**Computed volume per atom, density and elastic constant C44 of crystals that contain phosphorus**

For 8 crystals that contain phosphorus, we calculated the volume per atom, density and elastic constant C44 with PBE, using CP2K 2026.2. The results are collected in the table.

```
crystal    structure  volume per atom (Å³)  density (g/cm³)  C44 (GPa)
TaP           I4_1md                15.825            11.12     115.03
NbP        rock salt                16.390             6.28      48.59
Al2GaSbP2       P3m1                23.942             3.55      34.81
AlB2AsP2       I-4m2                15.339             3.35     101.66
In4SbAs2P      I-42m                30.626             5.16      32.46
AlInP2         P-4m2                23.580             3.59      49.98
TaNbP2         P-6m2                15.982             8.72     190.76
BaPd2AsP        P4mm                22.098             6.85      25.10
```

On the whole, the elastic constant C44 falls as the volume per atom rises: where the volume per atom is larger, the elastic constant C44 is mostly lower. Al2GaSbP2 and BaPd2AsP go against this tendency. The volume per atom is 23.942 Å³ for Al2GaSbP2 and 22.098 Å³ for BaPd2AsP, so it is larger for Al2GaSbP2, but the elastic constant C44 of Al2GaSbP2 is higher: 34.81 GPa compared with 25.10 GPa. The highest elastic constant C44 in the table belongs to TaNbP2 and the lowest elastic constant C44 to BaPd2AsP. TaP (volume per atom 15.825 Å³, elastic constant C44 115.03 GPa) and TaNbP2 (volume per atom 15.982 Å³, elastic constant C44 190.76 GPa) show that two crystals with nearly equal volume per atom can differ clearly in elastic constant C44. As a rule, PBE gives slightly too large volumes and hence slightly too low densities.